## Crystals that contain lanthanum: minimum optical phonon frequency, formation energy, density and maximum zone-centre phonon frequency without LO shift

We calculate the minimum optical phonon frequency, formation energy, density and maximum zone-centre phonon frequency without LO shift of 17 crystals that contain lanthanum with SevenNet-l3i5, using SevenNet, and collect the results in the table below.

| crystal | min. optical phonon at Γ (cm⁻¹) | formation energy (eV/atom) | density (g/cm³) | max. phonon at Γ, no LO shift (cm⁻¹) |
|---|---|---|---|---|
| LaAl2InO6 (R32) | -119 | -2.72 | 6.227 | 726.0 |
| LaAsO4 (Cmc2_1) | -147 | -2.21 | 5.977 | 762.7 |
| La2AlRuO6 (R-3) | 55 | -2.68 | 6.957 | 718.3 |
| BaLaAgTeO6 (F-43m) | -231 | -1.80 | 6.732 | 661.7 |
| La2ScTiO6 (R-3) | -38 | -3.35 | 5.962 | 610.5 |
| LaSiB12 (P4/mmm) | -242 | -0.05 | 3.421 | 1236.2 |
| LaScTi2O6 (Cm) | -81 | -3.03 | 4.982 | 610.8 |
| LaLuO3 (I4/mcm) | -196 | -3.46 | 8.217 | 740.9 |
| La2YAg3O6 (C2/m) | 52 | -2.23 | 5.763 | 576.9 |
| La2TiGaO6 (R-3) | -53 | -2.94 | 6.619 | 647.7 |
| La3AlO6 (R32) | 83 | -3.25 | 5.728 | 582.8 |
| La3Se4Br (C2/m) | 19 | -1.93 | 5.195 | 203.8 |
| LaYO3 (P3m1) | 109 | -3.44 | 5.985 | 474.6 |
| La2ZnSiO6 (P4/mmm) | -273 | -2.72 | 6.728 | 869.8 |
| CaLaPd4As4 (C2/m) | 17 | -0.84 | 7.611 | 232.4 |
| LaYAl2Se6 (R32) | -105 | -1.23 | 5.253 | 283.9 |
| LaHfNO2 (Imma) | -105 | -2.83 | 8.610 | 776.6 |

As a rule, where the maximum zone-centre phonon frequency without LO shift is higher, the minimum optical phonon frequency is lower. The tendency does not hold for La2AlRuO6 and LaYAl2Se6. With 718.3 cm⁻¹ against 283.9 cm⁻¹, La2AlRuO6 has the higher maximum zone-centre phonon frequency without LO shift, yet its minimum optical phonon frequency (55 cm⁻¹) is higher than that of LaYAl2Se6 (-105 cm⁻¹). The minimum optical phonon frequency ranges from -273 cm⁻¹ for La2ZnSiO6 to 109 cm⁻¹ for LaYO3.

If a row shows a negative frequency, read it as an imaginary one. It means the structure does not hold in this form.